The data set covers 9 films that contain copper. Their work function and density of states near the Fermi level are computed values, from PBE+D3(BJ) calculations run in CP2K. Before these calculations, all geometries had been optimised using PBE.

```
crystal	crystal structure	film	work function (eV)	DOS within 0.2 eV of the Fermi level (states/eV per atom)
CuAuSn4Bi4(100)	C2	9.9 Å	3.817	0.38
BaCu(10-10)	P6_3/mmc	11.6 Å	2.592	0.74
In4CuAg(100)	I422	13.7 Å	3.900	0.45
Cu3AuSn4(10-10)	P-3m1	11.0 Å	4.338	0.47
CuO(101)	P4_2/mmc	7.7 Å	5.383	0.69
LaAl3Cu(100)	I4mm	4.3 Å	3.946	0.62
CuSe2(110)	Pnnm	7.9 Å	5.081	0.49
MgAl2Cu(001)	Cmcm	10.7 Å	4.342	0.46
LuInCu2(110)	Heusler	4.6 Å	3.629	0.58
```

At 5.383 eV, the work function of CuO(101) is the largest in the table, whereas that of BaCu(10-10), at 2.592 eV, is the smallest. Across these entries, density of states near the Fermi level does not follow work function in any obvious way. In4CuAg(100) and LaAl3Cu(100) have nearly the same work function (3.900 eV and 3.946 eV) but clearly different values of density of states near the Fermi level (0.45 states/eV per atom and 0.62 states/eV per atom).